Given below are volume per atom, density and formation energy of 14 crystals of space group P3m1, as calculated with r2SCAN+rVV10 using VASP. No calculation was needed for the mean atomic mass, which follows directly from the formula.

| crystal | volume per atom (Å³) | density (g/cm³) | formation energy (eV/atom) | mean atomic mass (u) |
|---|---|---|---|---|
| ReWTeSe3 | 21.6 | 9.42 | -0.2655 | 122.43 |
| TaPt2Te3Se3 | 24.5 | 8.97 | -0.4576 | 132.31 |
| PtWSe4 | 21.8 | 8.81 | -0.3290 | 115.80 |
| ZrHfTi2Nb2N6 | 10.7 | 8.19 | -1.7299 | 52.94 |
| ReWSeS3 | 18.4 | 8.18 | -0.6097 | 90.87 |
| TiPbC2 | 17.0 | 6.83 | 0.5624 | 69.77 |
| VWSe2S2 | 19.2 | 6.60 | -0.7047 | 76.14 |
| MoSnTeSe3 | 25.1 | 6.40 | -0.2965 | 96.53 |
| In2TeSe | 32.6 | 5.56 | -0.5265 | 109.05 |
| InB3As2N2 | 12.7 | 5.32 | 0.6484 | 40.64 |
| Ga3B3AsN5 | 10.1 | 5.31 | -0.5333 | 32.21 |
| Ga3B3PN5 | 9.8 | 4.83 | -0.5107 | 28.55 |
| TiAsCl | 21.5 | 4.07 | -1.1130 | 52.75 |
| NiH2O2 | 7.9 | 3.89 | -0.8900 | 18.54 |

A tendency is seen: as the volume per atom rises, the mean atomic mass mostly rises with it. The trend is not followed by MoSnTeSe3 and ReWTeSe3. The volume per atom of MoSnTeSe3 is larger (25.1 Å³, against 21.6 Å³ for ReWTeSe3), while the mean atomic mass of MoSnTeSe3, at 96.53 u, is lower than the 122.43 u of ReWTeSe3. The tendency is also broken by In2TeSe and TaPt2Te3Se3. The volume per atom of In2TeSe is larger than that of TaPt2Te3Se3 (32.6 Å³ compared with 24.5 Å³), yet In2TeSe shows a lower mean atomic mass (109.05 u compared with 132.31 u). Averaged over the 4 crystals that contain tellurium, the volume per atom is 26.0 Å³. Over the remaining crystals it is 14.9 Å³.